This table gathers calculated values of volume per atom, density, band gap and formation energy for 10 crystals of two elements. The calculations used r2SCAN+D3(BJ) and were run in the unnamed code.

| crystal | structure | volume per atom (Å³) | density (g/cm³) | band gap (eV) | formation energy (eV/atom) |
|---|---|---|---|---|---|
| ZrO2 | P4_2/nmc | 11.19 | 6.1 | 4.6 | -3.76 |
| ZrSe2 | Pca2_1 | 22.96 | 6.0 | 0.9 | -1.45 |
| ZrSe2 | P4_2/nmc | 23.74 | 5.8 | 0.8 | -1.30 |
| CdSe | P3_221 | 24.27 | 6.5 | 0.9 | -0.67 |
| WSe2 | R3m | 20.56 | 9.2 | 1.2 | -0.62 |
| SrSi2 | P4_132 | 22.90 | 3.5 | 0.0 | -0.46 |
| GeS2 | Ibam | 25.84 | 2.9 | 2.2 | -0.44 |
| Ti2Sn | P6_3/mmc | 17.79 | 6.7 | 0.0 | -0.42 |
| TiNb | Cmmm | 17.13 | 6.8 | 0.0 | 0.04 |
| TiTa | Cmmm | 17.23 | 11.0 | 0.0 | 0.08 |

As a general tendency, the band gap is smaller in crystals whose formation energy is higher. The trend does not hold for GeS2 and ZrSe2 (P4_2/nmc). Although GeS2 has the higher formation energy (-0.44 eV/atom versus -1.30 eV/atom), its band gap of 2.2 eV is larger than the 0.8 eV of ZrSe2 (P4_2/nmc). The mean formation energy comes to -2.17 eV/atom across the 3 crystals that contain zirconium, and to -0.36 eV/atom across the others. Among these crystals, TiTa has the highest formation energy (0.08 eV/atom) and ZrO2 the lowest (-3.76 eV/atom).